# Computed effective electron mass and effective hole mass of crystals of space group R3m

The table lists 12 crystals of space group R3m together with their effective electron mass and effective hole mass, calculated with r2SCAN in VASP. The geometries on which these values rest were obtained by relaxation with PBE. The column of mean atomic masses does not derive from the calculations. It follows from the composition given by the formula.

<table>
<tr><th>crystal</th><th>electron mass (mₑ)</th><th>mean atomic mass (u)</th><th>hole mass (mₑ)</th></tr>
<tr><td>InAlSb2</td><td>0.05</td><td>96</td><td>0.1</td></tr>
<tr><td>Cd3Hg2SeS4</td><td>0.06</td><td>95</td><td>0.2</td></tr>
<tr><td>Ga5As2P3</td><td>0.09</td><td>59</td><td>0.2</td></tr>
<tr><td>MgCd4O5</td><td>0.10</td><td>55</td><td>0.3</td></tr>
<tr><td>Mg3PbTe2Se2</td><td>0.26</td><td>87</td><td>0.4</td></tr>
<tr><td>Zn5SeS4</td><td>0.18</td><td>53</td><td>0.4</td></tr>
<tr><td>Y3Sc2Al2N7</td><td>0.32</td><td>36</td><td>0.5</td></tr>
<tr><td>MgZn3CdS5</td><td>0.20</td><td>49</td><td>0.6</td></tr>
<tr><td>ZnSiN2</td><td>0.24</td><td>30</td><td>0.6</td></tr>
<tr><td>AlAsO3</td><td>0.72</td><td>30</td><td>1.5</td></tr>
<tr><td>CoCuSeO</td><td>0.57</td><td>54</td><td>1.8</td></tr>
<tr><td>MgSn4O5</td><td>0.52</td><td>58</td><td>3.5</td></tr>
</table>

The effective hole mass ranges from 0.1 mₑ for InAlSb2 to 3.5 mₑ for MgSn4O5. The effective electron mass and the effective hole mass tend to rise together across the table.

An exception is Mg3PbTe2Se2 compared with MgZn3CdS5. Although Mg3PbTe2Se2 has the larger effective electron mass, 0.26 mₑ against 0.20 mₑ, its effective hole mass of 0.4 mₑ is smaller than the 0.6 mₑ of MgZn3CdS5. Averaged over the 4 crystals that contain oxygen, the effective hole mass is 1.8 mₑ, compared with 0.4 mₑ for the others.